Calculated band gaps of crystals that contain indium

For 15 crystals that contain indium we have calculated the band gaps with PBEsol+D3(BJ), using VASP, and the results are collected in the following table. The structures used here are not relaxed with the present method but had been relaxed earlier with PBE. Unlike the other columns, the mean atomic mass is not calculated but follows from the formula alone.

```
crystal              band gap (eV)  mean atomic mass (u)
Na8InHg3Pb4 (P-6m2)          0.000                 108.1
In4SbAs2N (Pm)               0.000                  93.1
AlInO3 (Cc)                  2.202                  38.0
In4SbAs3 (Pmm2)              0.000                 100.7
AlInO3 (C2/m)                2.236                  38.0
Zn2Al3InO8 (Cm)              2.016                  32.5
AlInAs2 (R3m)                0.306                  72.9
In4SbN3 (Pmm2)               0.000                  77.9
In2SiGeO7 (Cm)               2.171                  40.2
In4SbAsN2 (Pmm2)             0.000                  85.5
InAlN2 (P3m1)                0.259                  42.5
Al2InN3 (P3m1)               1.058                  35.1
AlGaInAs3 (Imm2)             0.206                  72.7
Al2InP2N (P3m1)              0.000                  40.8
GaIn3Cd2O8 (R-3m)            0.871                  54.8
```

- Crystals with a larger band gap tend to have a lower mean atomic mass, though the rule is not without exceptions.
- One departure from the rule is found in AlInAs2, whose band gap of 0.306 eV is larger than the 0.000 eV of Al2InP2N, while its mean atomic mass of 72.9 u is higher than the 40.8 u of Al2InP2N.
- The same kind of exception appears when AlInO3 (C2/m) is set beside Zn2Al3InO8. Here AlInO3 (C2/m) has the larger band gap (2.236 eV, compared with 2.016 eV), and yet its mean atomic mass is higher (38.0 u, compared with 32.5 u).
- The 5 crystals that contain oxygen have a mean band gap of 1.899 eV, the others one of 0.183 eV.